Table of minimum direct gap and surface energy for films with (110) faces

The table lists the minimum direct gap and surface energy of 7 films with (110) faces, calculated with PBEsol in GPAW 26.7.0.

\begin{tabular}{lrrrr}
\hline
crystal & crystal structure & film & minimum direct gap (eV) & surface energy (J/m²) \\
\hline
LiTeH(110) & Pmc2\_1 & 7.4 Å & 2.651 & 0.2 \\
CdTe(110) & zinc blende & 11.4 Å & 1.306 & 0.3 \\
Zn2CdS3(110) & Cmc2\_1 & 17.5 Å & 1.960 & 0.5 \\
SnS2(110) & I-42d & 12.2 Å & 1.478 & 0.6 \\
Ba2PtH6(110) & Cmce & 10.9 Å & 1.977 & 0.6 \\
GaAlAs2(110) & I-42d & 18.0 Å & 1.309 & 0.8 \\
LuNbO4(110) & I4\_1/amd & 5.0 Å & 3.703 & 0.9 \\
\hline
\end{tabular}

The highest surface energy belongs to LuNbO4(110) (0.9 J/m²), the lowest surface energy to LiTeH(110) (0.2 J/m²). No clear connection between the minimum direct gap and the surface energy can be seen here. For CdTe(110), the minimum direct gap is 1.306 eV and the surface energy is 0.3 J/m². For GaAlAs2(110), these are 1.309 eV and 0.8 J/m². The minimum direct gap is nearly the same, the surface energy clearly is not.